The following table gives calculated values of work function, density of states near the Fermi level and net spin moment per atom for 11 films that contain iron. All calculations used PBE and were run in CP2K. Before the calculations, each structure was relaxed using PBEsol.

```
crystal            crystal structure                     film  work function (eV)  DOS within 0.2 eV of the Fermi level (states/eV per atom)  net moment per atom (μB)
FeAg(111)                          –   9 Å, Fe at the surface                3.83                                                      1.236                      1.53
SrFeCuO3(010)                   Amm2                    3.9 Å                3.86                                                      0.306                      0.60
Ga2Fe5B3(001)                      –   7 Å, Ga at the surface                4.22                                                      0.615                      0.72
Fe2Co(010)                      Fmmm                    4.0 Å                4.27                                                      0.793                      2.43
V2Mn5Fe3B10(100)                   –    7 Å, V at the surface                4.33                                                      0.597                      0.84
AlFeCo(010)                        –   8 Å, Al at the surface                4.48                                                      0.705                      1.22
FeB(001)                        Pnma                    5.9 Å                4.64                                                      0.599                      0.94
Mn5Fe3Os2B10(100)                  –   7 Å, Os at the surface                4.74                                                      0.427                      0.78
Fe2Pt3Si(110)                      –  11 Å, Si at the surface                4.85                                                      0.506                      1.05
FeNi3Pt(100)                       –   7 Å, Pt at the surface                5.16                                                      1.062                      1.04
Fe3B10P2(010)                      –    8 Å, P at the surface                5.22                                                      0.323                      0.14
```

Of all entries, FeAg(111) has the highest density of states near the Fermi level (1.236 states/eV per atom) and SrFeCuO3(010) the lowest (0.306 states/eV per atom). In general, the larger the net spin moment per atom, the higher the density of states near the Fermi level, although the trend is not strict. An exception: Fe2Pt3Si(110) has a larger net spin moment per atom than Ga2Fe5B3(001) (1.05 μB and 0.72 μB), but the density of states near the Fermi level of Fe2Pt3Si(110), 0.506 states/eV per atom, is lower than that of Ga2Fe5B3(001), 0.615 states/eV per atom. The 5 crystals that contain boron have a mean density of states near the Fermi level of 0.512 states/eV per atom. The others have a mean of 0.768 states/eV per atom. Although the net spin moment per atom of Fe2Pt3Si(110) (1.05 μB) nearly equals that of FeNi3Pt(100) (1.04 μB), the density of states near the Fermi level differs clearly, 0.506 states/eV per atom for Fe2Pt3Si(110) and 1.062 states/eV per atom for FeNi3Pt(100).